Progress table: density, shear modulus and longitudinal speed of sound of crystals of space group C2/m that contain tin

So far I have finished 10 crystals of space group C2/m that contain tin. The table shows their density, shear modulus and longitudinal speed of sound, all calculated with PET-MAD-S 1.6 in UPET 0.3.1.

| crystal | density (g/cm³) | shear modulus (GPa) | longitudinal speed of sound (km/s) |
|---|---|---|---|
| WSn2O5 | 6.24 | 17.5 | 3.04 |
| Cu3AuSn4 | 9.06 | 27.8 | 3.65 |
| Sn5PbTe6 | 6.56 | 20.5 | 3.15 |
| CaAu2Sn2 | 9.10 | 16.5 | 3.16 |
| TiW2SnS8 | 5.33 | 30.2 | 4.01 |
| Cd2Sn2Te3Se | 6.62 | 21.9 | 3.36 |
| SnPbTeS | 6.80 | 24.3 | 3.37 |
| Si3Sn | 3.61 | 43.1 | 6.00 |
| SnBiSbTe4 | 7.03 | 12.3 | 2.83 |
| Sn2Pb2Te3Se | 7.11 | 21.3 | 3.11 |

Among these results, SnBiSbTe4 has the lowest longitudinal speed of sound (2.83 km/s) and Si3Sn the highest longitudinal speed of sound (6.00 km/s). On the whole, a higher shear modulus is mostly found in the crystals whose longitudinal speed of sound is higher. I note an exception in CaAu2Sn2 compared with Sn2Pb2Te3Se: its longitudinal speed of sound is higher (3.16 km/s versus 3.11 km/s), while its shear modulus is lower (16.5 GPa versus 21.3 GPa). Among the crystals that contain tellurium, 5 in all, the longitudinal speed of sound averages 3.16 km/s, against 3.97 km/s for the others. Calculations of this kind do not show whether all of these crystals can be made, and some of them exist only on paper.